Each row is one of 13 crystals of three elements, with its calculated maximum zone-centre phonon frequency without LO shift, mean nearest-neighbour distance and minimum optical phonon frequency. The method was PBEsol, and the program was VASP 6.6.1.

```json
[
  {"crystal": "B4PN3", "structure": "Amm2", "max. phonon at Γ, no LO shift (cm⁻¹)": 1095.0, "mean nearest-neighbour distance (Å)": 1.629, "min. optical phonon at Γ (cm⁻¹)": 268.4},
  {"crystal": "WMo2Si6", "structure": "C222", "max. phonon at Γ, no LO shift (cm⁻¹)": 421.1, "mean nearest-neighbour distance (Å)": 2.552, "min. optical phonon at Γ (cm⁻¹)": 169.8},
  {"crystal": "YVO4", "structure": "I4_1/a", "max. phonon at Γ, no LO shift (cm⁻¹)": 830.6, "mean nearest-neighbour distance (Å)": 1.828, "min. optical phonon at Γ (cm⁻¹)": 149.3},
  {"crystal": "SrCdF4", "structure": "R-3m", "max. phonon at Γ, no LO shift (cm⁻¹)": 333.4, "mean nearest-neighbour distance (Å)": 2.365, "min. optical phonon at Γ (cm⁻¹)": 83.7},
  {"crystal": "In2TeSe", "structure": "R-3m", "max. phonon at Γ, no LO shift (cm⁻¹)": 123.0, "mean nearest-neighbour distance (Å)": 2.962, "min. optical phonon at Γ (cm⁻¹)": 80.6},
  {"crystal": "Mg2AsCl", "structure": "P3m1", "max. phonon at Γ, no LO shift (cm⁻¹)": 332.4, "mean nearest-neighbour distance (Å)": 2.532, "min. optical phonon at Γ (cm⁻¹)": 73.1},
  {"crystal": "Cu2NF", "structure": "P-4m2", "max. phonon at Γ, no LO shift (cm⁻¹)": 674.7, "mean nearest-neighbour distance (Å)": 1.930, "min. optical phonon at Γ (cm⁻¹)": 72.6},
  {"crystal": "LaIn2N3", "structure": "P-3m1", "max. phonon at Γ, no LO shift (cm⁻¹)": 522.5, "mean nearest-neighbour distance (Å)": 2.408, "min. optical phonon at Γ (cm⁻¹)": 72.4},
  {"crystal": "CsZn4P3", "structure": "P4/mmm", "max. phonon at Γ, no LO shift (cm⁻¹)": 314.8, "mean nearest-neighbour distance (Å)": 2.564, "min. optical phonon at Γ (cm⁻¹)": 49.4},
  {"crystal": "In3AsP2", "structure": "P3m1", "max. phonon at Γ, no LO shift (cm⁻¹)": 320.6, "mean nearest-neighbour distance (Å)": 2.559, "min. optical phonon at Γ (cm⁻¹)": 43.1},
  {"crystal": "In4AsP3", "structure": "P3m1", "max. phonon at Γ, no LO shift (cm⁻¹)": 325.3, "mean nearest-neighbour distance (Å)": 2.559, "min. optical phonon at Γ (cm⁻¹)": 39.5},
  {"crystal": "CsAsF6", "structure": "R-3m", "max. phonon at Γ, no LO shift (cm⁻¹)": 668.5, "mean nearest-neighbour distance (Å)": 1.946, "min. optical phonon at Γ (cm⁻¹)": 39.3},
  {"crystal": "CaHfN2", "structure": "I4_1/amd", "max. phonon at Γ, no LO shift (cm⁻¹)": 558.3, "mean nearest-neighbour distance (Å)": 2.209, "min. optical phonon at Γ (cm⁻¹)": -188.5}
]
```

The maximum zone-centre phonon frequency without LO shift of B4PN3 is the highest here, at 1095.0 cm⁻¹. That of In2TeSe is the lowest, at 123.0 cm⁻¹. Maximum zone-centre phonon frequency without LO shift and mean nearest-neighbour distance run in opposite directions, as a rule. A higher maximum zone-centre phonon frequency without LO shift mostly comes with a smaller mean nearest-neighbour distance. Compare WMo2Si6 with SrCdF4. The maximum zone-centre phonon frequency without LO shift is 421.1 cm⁻¹ for WMo2Si6 and 333.4 cm⁻¹ for SrCdF4. The mean nearest-neighbour distance is 2.552 Å and 2.365 Å. So WMo2Si6 has the higher maximum zone-centre phonon frequency without LO shift and yet the larger mean nearest-neighbour distance. Of the crystals, 4 contain nitrogen. Their mean maximum zone-centre phonon frequency without LO shift is 712.6 cm⁻¹, against 407.7 cm⁻¹ for the others.

Read negative frequencies as imaginary ones. Any imaginary mode shows that this form of the structure is not stable.